Birefringence and Debye temperature of crystals that contain zinc

For 7 crystals that contain zinc, the birefringence and Debye temperature were calculated with r2SCAN using the unnamed plane-wave code, and the results are given below. The column for the mean atomic mass is derived from the chemical formula of each crystal.

| crystal | birefringence, extraordinary less ordinary index | mean atomic mass (u) | elastic Debye temperature (K) |
|---|---|---|---|
| HfZn2SiO6 (R3) | −0.031 | 43.3 | 609 |
| MgZnO2 (P3m1) | −0.026 | 30.4 | 484 |
| Li4Zn4AsP3 (P-43m) | 0.000 | 38.1 | 482 |
| ZnAl2Se4 (I-4) | 0.004 | 62.2 | 290 |
| ZnS (P6_3mc) | 0.006 | 48.7 | 362 |
| ZnS (R3m) | 0.010 | 48.7 | 361 |
| ZnAlGaSe4 (I-4) | 0.031 | 68.3 | 276 |

A tendency is seen for the birefringence to be lower where the Debye temperature is higher. One deviation is found for ZnS (P6_3mc) and ZnAl2Se4. The Debye temperature is 362 K for ZnS (P6_3mc) and 290 K for ZnAl2Se4, while the birefringence is 0.006 and 0.004, so the birefringence of ZnS (P6_3mc) is higher despite its higher Debye temperature. MgZnO2 and Li4Zn4AsP3 have nearly the same Debye temperature (484 K and 482 K), but clearly different values of the birefringence (-0.026 and 0.000).